This entry collects 7 crystals that contain hydrogen. For each one I list the Debye temperature, electronic permittivity and bulk modulus, calculated in the unnamed plane-wave code at the PBEsol level.

```
crystal	structure	elastic Debye temperature (K)	electronic relative permittivity	bulk modulus (GPa)
CsRb3H4	Pm-3m	184	3.044	11.7
Cs2LiGaH5F	Cm	219	3.408	15.0
Cs2LiGaH4F2	C2/m	237	3.202	22.6
ZnH4SN2	P2_1	386	4.109	28.8
Ag2H6SeSO10	P1	226	2.947	31.5
La2HSeSF	P3m1	360	7.110	87.0
La2HSeSF	P-6m2	360	7.106	87.0
```

I get the lowest electronic permittivity for Ag2H6SeSO10 (2.947) and the highest electronic permittivity for La2HSeSF (P3m1) (7.110). The Debye temperature and the electronic permittivity tend to rise together in this table, although a few rows break the pattern. Compare ZnH4SN2 and La2HSeSF (P3m1). The Debye temperature of ZnH4SN2 is higher (386 K against 360 K), and still its electronic permittivity is lower (4.109 against 7.110). Averaged over the 3 crystals that contain selenium, the electronic permittivity is 5.721. For the rest it is 3.441.